For each of 10 crystals of space group I4/mmm, the table gives density and maximum zone-centre phonon frequency without LO shift. Values are results of PET-OMAD-S calculations carried out with UPET 0.3.1. Not all of these crystals are known to be obtainable, and calculations of this kind cannot settle this. Some exist only on paper.

```
crystal    density (g/cm³)  max. phonon at Γ, no LO shift (cm⁻¹)
Li5BrCl4              2.50                                   374
Al2Ga                 4.16                                   280
CaNi2Si2              4.77                                   357
Y2Sc2BN5              4.82                                  1156
Sc4GaN5               4.89                                   702
Y2Sc2AlN5             5.01                                   796
Y2Sc2GaN5             5.50                                   760
Y2Sc2InN5             5.88                                   643
LaNi2P2               7.08                                   308
Al2Os                 9.81                                   447
```

The density and the maximum zone-centre phonon frequency without LO shift show no consistent trend with respect to each other here. A similar density does not imply a similar maximum zone-centre phonon frequency without LO shift: Y2Sc2BN5 and Sc4GaN5 have densities of 4.82 g/cm³ and 4.89 g/cm³, but maximum zone-centre phonon frequencies without LO shift of 1156 cm⁻¹ and 702 cm⁻¹.